# Calculated band gap and electron affinity of films with (11-20) faces

Calculations with r2SCAN in VASP 6.6.1 gave the band gap and electron affinity of the 10 films with (11-20) faces shown below. The structures used here are those obtained by relaxation with PBEsol.

| crystal | crystal structure | film | band gap (eV) | electron affinity (eV) |
|---|---|---|---|---|
| PbHCl(11-20) | P6_3/mmc | 3.9 Å | 1.576 | 3.5 |
| GeSn(11-20) | R-3m | 8.6 Å, H-capped | 0.742 | 3.9 |
| GeTe(11-20) | R3m | 6.2 Å | 0.560 | 4.3 |
| AlAs(11-20) | wurtzite | 6.0 Å | 1.249 | 4.4 |
| VAlC2(11-20) | R3m | 9.8 Å | 0.894 | 3.8 |
| In2PN(11-20) | R3m | 7.6 Å | 0.821 | 4.5 |
| Tl3IBr2(11-20) | P-6m2 | 9.1 Å | 2.771 | 2.5 |
| Al3AsP2(11-20) | P3m1 | 5.9 Å | 0.564 | 5.1 |
| Cd2PI(11-20) | R3m | 6.5 Å | 1.949 | 3.6 |
| SrCuSb(11-20) | P6_3/mmc | 8.9 Å | 1.058 | 2.7 |

Crystals with a larger band gap tend to have a smaller electron affinity. Compare AlAs(11-20) and GeSn(11-20). The band gap is larger for AlAs(11-20) (1.249 eV) than for GeSn(11-20) (0.742 eV), while the electron affinity is larger for AlAs(11-20) (4.4 eV) than for GeSn(11-20) (3.9 eV). Of all entries, Tl3IBr2(11-20) has the largest band gap, at 2.771 eV. GeTe(11-20) has the smallest, at 0.560 eV.